Calculated minimum direct gap, ionisation energy and electron affinity for films with (110) faces

I calculated the minimum direct gap, ionisation energy and electron affinity for 10 films with (110) faces with PBEsol, using GPAW 26.7.0, and put the results in the table below.

```
crystal       crystal structure                    film  minimum direct gap (eV)  ionisation energy (eV)  electron affinity (eV)
CaH2(110)              fluorite                  11.4 Å                     0.54                    2.87                     2.3
BN(110)             zinc blende                   7.7 Å                     3.00                    6.63                     4.3
TiO2(110)              P4_2/mnm                   9.7 Å                     1.31                    7.47                     6.2
GeS2(110)                 I-42d                  11.8 Å                     2.03                    6.63                     4.6
Cs2Te(110)                 Pnma                   9.7 Å                     1.65                    3.09                     1.4
CaTe(110)                     –  9 Å, Ca at the surface                     1.75                    4.44                     2.9
LiGaSe2(110)              I-42d                  10.4 Å                     2.30                    6.03                     3.7
KCl(110)              CsCl type                   7.9 Å                     4.26                    5.52                     1.3
LuNbO4(110)            I4_1/amd                   7.6 Å                     3.58                    7.42                     3.8
TaBO4(110)             I4_1/amd                  13.2 Å                     3.33                    8.04                     4.7
```

The highest ionisation energy here belongs to TaBO4(110), at 8.04 eV. The lowest ionisation energy belongs to CaH2(110), at 2.87 eV. Crystals with a larger electron affinity mostly have a higher ionisation energy as well, though not in every case. It doesn't hold for CaH2(110) and KCl(110). With 2.3 eV against 1.3 eV, CaH2(110) has the larger electron affinity of the two, yet its ionisation energy (2.87 eV) is lower than that of KCl(110) (5.52 eV). The mean ionisation energy is 7.64 eV among the 3 crystals that contain oxygen and 5.03 eV among the remaining ones.